This table holds the band gap, mean nearest-neighbour distance and density of 13 crystals that contain fluorine. All values were computed in CP2K at the PBE+D3(BJ) level.

```
crystal           structure  band gap (eV)  mean nearest-neighbour distance (Å)  density (g/cm³)
H3OF                   Pnma          6.807                                 1.12            1.545
Sr4H7F                P-43m          1.545                                 2.52            3.176
RbF               rock salt          5.568                                 2.84            3.769
BaCa2F6                Immm          6.840                                 2.42            3.876
BaSrCl2F2              Imma          5.649                                 2.74            4.239
SrBrF                P4/nmm          5.061                                 2.77            4.687
InCuF4                 C2/m          0.000                                 2.09            4.872
AgF2                 P2_1/c          0.000                                 2.10            5.276
CsPbF3     cubic perovskite          2.822                                 2.65            5.622
BaPbIClF2                Pm          3.425                                 2.82            5.928
AuBiF4                 Cmmm          0.425                                 2.32            6.853
AgAuF4               I4/mcm          0.937                                 2.07            6.908
Hg2AsF                 P3m1          0.000                                 2.51            8.754
```

Split by whether they contain barium, the crystals give mean band gaps of 5.305 eV (the 3 that do) and 2.317 eV (the rest). The band gap and the density tend to run against each other. A larger band gap usually comes with a lower density. BaSrCl2F2 and Sr4H7F go the other way. Although the band gap of BaSrCl2F2 is larger (5.649 eV versus 1.545 eV), its density of 4.239 g/cm³ is higher than the 3.176 g/cm³ found for Sr4H7F. BaPbIClF2 and InCuF4 likewise do not follow the pattern. BaPbIClF2 has a larger band gap than InCuF4 (3.425 eV and 0.000 eV), while its density is higher, at 5.928 g/cm³ for BaPbIClF2 and 4.872 g/cm³ for InCuF4.